Crystals of space group P-4m2 that contain tellurium: lattice parameter a, formation energy and band gap

In this exercise we examine 8 crystals of space group P-4m2 that contain tellurium. The table reports their lattice parameter a, formation energy and band gap, each calculated with LDA as implemented in VASP 6.6.1.

| crystal | a (Å) | formation energy (eV/atom) | band gap (eV) |
|---|---|---|---|
| Mg3ZnTe4 | 4.424 | −0.715 | 1.9 |
| MgZnTe2 | 4.358 | −0.595 | 1.5 |
| Mg3MnTe4 | 4.451 | −0.544 | 1.2 |
| ZnCdTe2 | 4.380 | −0.364 | 0.8 |
| InCuTe2 | 4.340 | −0.217 | 0.0 |
| MnZnTe2 | 4.272 | 0.023 | 0.0 |
| In3AgAs2Te2 | 4.361 | −0.196 | 0.0 |
| Mg3FeTe4 | 4.415 | −0.495 | 0.0 |

Averaged over the 4 crystals that contain magnesium, the band gap is 1.1 eV. For the remaining crystals the mean is 0.2 eV. The formation energy and the band gap tend to move in opposite directions: where the formation energy is higher, the band gap is mostly smaller. One exception is ZnCdTe2. Its formation energy of −0.364 eV/atom exceeds the −0.495 eV/atom of Mg3FeTe4, while its band gap, at 0.8 eV, is larger than that of Mg3FeTe4, at 0.0 eV.